## Crystals that contain titanium, calculated net spin moments per atom

The table below lists net spin moments per atom for 10 crystals that contain titanium, calculated with PBE in Quantum ESPRESSO. The calculations used structures previously relaxed with PBEsol. Mean atomic mass is taken from the formula and is not an output of the calculations.

| crystal | net moment per atom (μB) | mean atomic mass (u) |
|---|---|---|
| TiNbCo2 (P4/mmm) | 0.62 | 64.66 |
| TiNbCoRu (Imma) | 0.38 | 75.19 |
| TiAlO3 (R3c) | 0.20 | 24.57 |
| TiTa2NbCo8 (R3m) | 0.17 | 81.18 |
| TiVO4 (P-42_1m) | 0.17 | 27.13 |
| Ti2NbVO8 (C222) | 0.16 | 30.63 |
| ZrTiWMoO8 (Pm) | 0.15 | 45.57 |
| Hf2TiTaO8 (P2) | 0.07 | 59.48 |
| Ti3CrMo2N6 (P-6) | 0.04 | 39.29 |
| TiRuWMoO8 (Pm) | 0.02 | 46.39 |

The largest net spin moment per atom in the table belongs to TiNbCo2 at 0.62 μB, the smallest to TiRuWMoO8 at 0.02 μB. The data show no consistent pattern between net spin moment per atom and mean atomic mass. The 3 entries that contain cobalt have an average net spin moment per atom of 0.39 μB, compared with 0.12 μB for all other entries.